## Crystals of space group P6_3/mmc compared by densities of states near the Fermi level

This table gives densities of states near the Fermi level for 7 crystals of space group P6_3/mmc. None of these values are measured. They come from SCAN calculations carried out in GPAW. Before these calculations, the structures were relaxed with a different method, PBEsol. Unlike the other columns, the mean atomic mass follows from the chemical formula and needs no calculation.

| crystal | DOS within 0.2 eV of the Fermi level (states/eV per atom) | mean atomic mass (u) |
|---|---|---|
| Ta3C2 | 0.548 | 113.4 |
| V2AlC | 0.534 | 35.2 |
| MoC | 0.303 | 54.0 |
| Li2Pt | 0.121 | 69.7 |
| Ge | 0.412 | 72.6 |
| Zr3C2 | 0.205 | 59.5 |
| Ag | 0.260 | 107.9 |

We see no clear trend connecting the density of states near the Fermi level to the mean atomic mass here. Of all the crystals listed, Ta3C2 has the highest density of states near the Fermi level, at 0.548 states/eV per atom. The lowest value belongs to Li2Pt, at 0.121 states/eV per atom.